## Crystals of space group Imm2: formation energy and maximum zone-centre phonon frequency without LO shift

Below are the formation energy and maximum zone-centre phonon frequency without LO shift of 7 crystals of space group Imm2. None of these values is measured: each was calculated with MACE-MPA-0, using MACE 0.3.16.

```
crystal     formation energy (eV/atom)  max. phonon at Γ, no LO shift (cm⁻¹)
HfNbSnO6                         -2.57                                610.63
Sr2TaS2O2                        -2.25                                582.83
NbPtSe2S2                        -0.58                                352.13
SiGeSn2Se8                       -0.07                                258.86
Zn2HgSe2S                        -0.54                                255.87
CoCu3                             0.13                                243.47
Mg2Hg3Te5                        -0.46                                229.46
```

Of the crystals in the table, HfNbSnO6 has the highest maximum zone-centre phonon frequency without LO shift (610.63 cm⁻¹) and Mg2Hg3Te5 the lowest maximum zone-centre phonon frequency without LO shift (229.46 cm⁻¹). If the crystals are compared in pairs, the one with the higher maximum zone-centre phonon frequency without LO shift usually has the lower formation energy. Compare SiGeSn2Se8 with Zn2HgSe2S: SiGeSn2Se8 has the higher maximum zone-centre phonon frequency without LO shift (258.86 cm⁻¹ against 255.87 cm⁻¹) but the higher formation energy (-0.07 eV/atom against -0.54 eV/atom).

Not all of these crystals are necessarily obtainable in practice. Some exist only on paper, and calculations like these cannot settle the question.